### Results for sheets that contain tellurium (band gap and mean nearest-neighbour distance)

The table lists 15 sheets that contain tellurium with their band gap and mean nearest-neighbour distance. Every value comes from my PBE calculations in VASP 6.6.1.

| crystal | band gap (eV) | mean nearest-neighbour distance (Å) |
|---|---|---|
| ScSbTeS2 | 1.392 | 2.69 |
| In6Te3SeS2 | 1.282 | 2.69 |
| WMoTe2SeS | 1.226 | 2.55 |
| Sc2BiSbTe6 | 0.886 | 2.94 |
| Sc3BiTe4Se2 | 0.736 | 2.84 |
| Sc2BiSbTe4Se2 | 0.661 | 2.89 |
| Bi3AsTe3Se3 | 0.652 | 2.86 |
| Sc3SbTe6 | 0.533 | 2.91 |
| Ga4Te3Se3 | 0.524 | 2.55 |
| Sc2GeTe2Se2 | 0.421 | 2.73 |
| GaAsTeSe2 | 0.233 | 2.67 |
| TaBiTe2Se2 | 0.000 | 2.70 |
| ZrSnTe10 | 0.000 | 2.96 |
| Hf2Pt2Te4SeS3 | 0.000 | 2.55 |
| Ge2TeSeS2 | 0.000 | 2.49 |

In this table, mean nearest-neighbour distance does not follow band gap in any consistent direction.